Calculations with PBE, performed in GPAW, provide the band gap and mean nearest-neighbour distance of the 9 films with (010) faces that contain gallium tabulated below.

```
crystal,crystal structure,film,band gap (eV),mean nearest-neighbour distance (Å)
Ga(010),Cmce,7.8 Å,0.0,2.6793
SrGa2In2(010),Imm2,9.8 Å,0.0,2.9018
ZrGa2(010),Cmmm,6.5 Å,0.0,2.8270
Ga3Sb2As(010),Imm2,19.3 Å,0.2,2.5630
Al3Ga3Bi2SbAs3(010),Cm,19.2 Å,0.3,2.5544
AlGaInAs3(010),Imm2,6.2 Å,0.3,2.5247
BaGa2As2(010),P2_1/c,10.1 Å,0.6,2.6195
Ga2InAs3(010),Imm2,12.5 Å,0.7,2.5118
GaCuAsCl(010),Cc,7.9 Å,1.2,2.3105
```

The data suggest an inverse link between band gap and mean nearest-neighbour distance, in the sense that a smaller mean nearest-neighbour distance is mostly found together with a larger band gap. The trend does not hold for all pairs. The band gap of BaGa2As2(010) is larger than that of Al3Ga3Bi2SbAs3(010) (0.6 eV against 0.3 eV), but its mean nearest-neighbour distance is larger (2.6195 Å against 2.5544 Å). The largest mean nearest-neighbour distance in the table belongs to SrGa2In2(010) (2.9018 Å), whereas the smallest mean nearest-neighbour distance is found for GaCuAsCl(010) (2.3105 Å).